This log entry collects the band gaps of 11 crystals of space group P6_3mc, calculated at the HSE06 level in PySCF. Structures were relaxed beforehand with PBEsol. Mean atomic mass comes from the chemical formula, not from the calculations.

| crystal | mean atomic mass (u) | band gap (eV) |
|---|---|---|
| SiC | 20.05 | 3.31 |
| ZnS | 48.72 | 3.19 |
| KSnP | 62.93 | 1.54 |
| SnC | 65.36 | 2.67 |
| KZnSb | 75.41 | 0.89 |
| KSnAs | 77.58 | 0.93 |
| ZnHgS2 | 82.52 | 1.20 |
| ZnCdSe2 | 83.93 | 1.42 |
| ZnHgSe2 | 105.98 | 0.47 |
| ZnPbSe2 | 107.63 | 1.05 |
| HgZnTe2 | 130.29 | 0.60 |

As a rule, though with exceptions, the mean atomic mass is lower in crystals whose band gap is larger. Not every pair follows the tendency. The band gap of ZnCdSe2 is larger than that of KZnSb (1.42 eV versus 0.89 eV), while its mean atomic mass of 83.93 u is higher than the 75.41 u of KZnSb.